Results for point defects in crystals that contain selenium: defect formation energy and maximum gap near the Fermi level

The table lists the defect formation energy and maximum gap near the Fermi level of 15 point defects in crystals that contain selenium, all calculated with PBE+D3(BJ) in SIESTA 5.4.2.

\begin{tabular}{lrrrr}
\hline
crystal & crystal structure & defect & defect formation energy (eV) & max. gap near the Fermi level (eV) \\
\hline
BiSeBr & Pnma & H interstitial, cell of 25 atoms & 1.17 & 1.3 \\
Zn6SeS5 & P3m1 & Se interstitial, cell of 37 atoms & 2.68 & 1.1 \\
Al4SeS3 & P3m1 & Se interstitial, cell of 33 atoms & -0.20 & 1.1 \\
GeAsSe & – & Ge vacancy (site 2 of 2), sheet, cell of 23 atoms & 2.29 & 0.8 \\
Ga2In2Se3S & P3m1 & Ga-on-In antisite (next to 1 Ga and 3 S), cell of 32 atoms & -0.22 & 0.6 \\
Ga2TeSe & Cm & Te vacancy (site 2 of 3), cell of 35 atoms & 2.21 & 0.6 \\
In2SeS & P3m1 & S-on-Se antisite (site 2 of 2), cell of 32 atoms & -0.29 & 0.5 \\
Sb4Te3Se3 & Pm & Te-on-Se antisite (site 1 of 6), cell of 40 atoms & 0.30 & 0.5 \\
SnSe2 & CdI2 type & Se-on-Sn antisite, cell of 27 atoms & 2.21 & 0.5 \\
Ga8Te3Se3S2 & P3m1 & Te vacancy (site 1 of 3), cell of 47 atoms & 1.40 & 0.4 \\
ZnPbTeSe & R3m & Te-on-Pb antisite, cell of 28 atoms & 1.22 & 0.4 \\
Ga2In2TeSe3 & P3m1 & In vacancy (next to 1 Ga and 3 Te), cell of 31 atoms & 1.05 & 0.3 \\
Sb4Te5Se & R-3m & Sb vacancy (next to 3 Se and 3 Te), cell of 29 atoms & 1.79 & 0.3 \\
Bi3SbTe4Se2 & R3m & Se vacancy (site 2 of 2), cell of 29 atoms & 1.86 & 0.3 \\
SnSeS & P3m1 & Se vacancy (site 1 of 3), cell of 35 atoms & 1.39 & 0.2 \\
\hline
\end{tabular}

Knowing the defect formation energy of a crystal here says little about its maximum gap near the Fermi level. Among the 3 crystals that contain indium, the defect formation energy averages 0.18 eV. Outside this group the average is 1.53 eV. The Se interstitial in Zn6SeS5 reaches the highest defect formation energy in the table (2.68 eV), while the S-on-Se antisite in In2SeS has the lowest (−0.29 eV). Each defect is neutral, and its energy assumes atoms are exchanged with the pure elements.